### Calculated mean nearest-neighbour distance, surface energy, ionisation energy and minimum direct gap, films that contain nitrogen

Below are 12 films that contain nitrogen with their mean nearest-neighbour distance, surface energy, ionisation energy and minimum direct gap. All values are calculated: LDA, run in VASP 6.6.1.

\begin{tabular}{lrrrrrr}
\hline
crystal & crystal structure & film & mean nearest-neighbour distance (Å) & surface energy (J/m²) & ionisation energy (eV) & minimum direct gap (eV) \\
\hline
BN(11-20) & wurtzite & 5.1 Å & 1.4536 & 2.757 & 6.797 & 3.8 \\
Si2GeN4(010) & P2\_1/m & 5.9 Å & 1.6824 & 2.765 & 6.424 & 1.7 \\
TaSeN(010) & P2\_1/c & 5.7 Å & 2.1339 & 1.125 & 6.212 & 0.4 \\
GaN(110) & zinc blende & 7.9 Å & 1.8843 & 2.186 & 6.018 & 1.7 \\
Si3N4(0001) & P6\_3/m & 7.2 Å & 1.6731 & 3.142 & 5.988 & 1.9 \\
Ga3As2N(11-20) & P3m1 & 3.7 Å & 2.1103 & 0.350 & 5.743 & 2.1 \\
GaInAsN(11-20) & R3m & 3.6 Å & 2.0667 & 0.144 & 5.444 & 1.5 \\
InN(10-10) & wurtzite & 6.1 Å & 2.0493 & 1.428 & 5.432 & 0.6 \\
MgGeN2(100) & Pna2\_1 & 8.2 Å & 1.8372 & 1.921 & 5.119 & 1.4 \\
ScInN2(100) & C2/m & 20.4 Å & 2.2204 & 1.167 & 4.429 & 2.1 \\
LuScAlN3(010) & Imm2 & 6.8 Å & 2.1321 & 1.269 & 3.856 & 0.5 \\
ScAlN2(110) & P4/mmm & 8.5 Å & 2.0510 & 1.274 & 3.841 & 1.2 \\
\hline
\end{tabular}

Of all entries, Si3N4(0001) has the highest surface energy (3.142 J/m²) and GaInAsN(11-20) the lowest (0.144 J/m²). A larger mean nearest-neighbour distance tends to go with a lower surface energy, though not in every case. One exception: ScInN2(100) has a larger mean nearest-neighbour distance than GaInAsN(11-20), 2.2204 Å against 2.0667 Å, but its surface energy is higher, 1.167 J/m² against 0.144 J/m². The 3 crystals that contain gallium have a mean surface energy of 0.893 J/m². The others average 1.872 J/m².